**Calculated density, product of resistivity and mean free path and Fermi velocity of elemental crystals**

This table gathers calculated values of density, product of resistivity and mean free path and Fermi velocity for 17 elemental crystals. The calculations used PBEsol and were run in the unnamed plane-wave code.

| crystal | density (g/cm³) | resistivity × mean free path (×10⁻¹⁶ Ω m²) | mean Fermi velocity (×10⁵ m/s) |
|---|---|---|---|
| Y (R-3m) | 4.77 | 13.8 | 2.707 |
| Lu (bcc) | 10.41 | 7.6 | 2.939 |
| Ca (hcp) | 1.63 | 22.0 | 3.286 |
| Pt (R-3m) | 21.47 | 4.3 | 3.490 |
| Lu (fcc) | 10.72 | 9.6 | 3.772 |
| W (P6/mmm) | 18.99 | 5.4 | 3.796 |
| Hf (bcc) | 13.96 | 5.3 | 4.106 |
| Rh (hcp) | 12.61 | 3.7 | 4.163 |
| Zr (bcc) | 6.95 | 5.6 | 4.222 |
| Ru (Fmm2) | 12.46 | 5.5 | 5.899 |
| Pt (I4/mmm) | 21.31 | 3.8 | 6.730 |
| In (Cmce) | 6.74 | 23.0 | 7.123 |
| Li (R-3m) | 0.57 | 9.6 | 7.718 |
| Na (fcc) | 1.05 | 14.0 | 10.606 |
| Au (hcp) | 19.20 | 8.3 | 12.888 |
| Au (I4/mmm) | 19.24 | 8.4 | 13.433 |
| Sn (bcc) | 7.58 | 5.7 | 14.936 |

The Fermi velocity does not follow the product of resistivity and mean free path in any obvious way here. The product of resistivity and mean free path hardly separates Y (13.8 ×10⁻¹⁶ Ω m²) from Na (14.0 ×10⁻¹⁶ Ω m²), whereas the Fermi velocity does (2.707 ×10⁵ m/s versus 10.606 ×10⁵ m/s). The Fermi velocity is highest for Sn (14.936 ×10⁵ m/s) and lowest for Y (2.707 ×10⁵ m/s).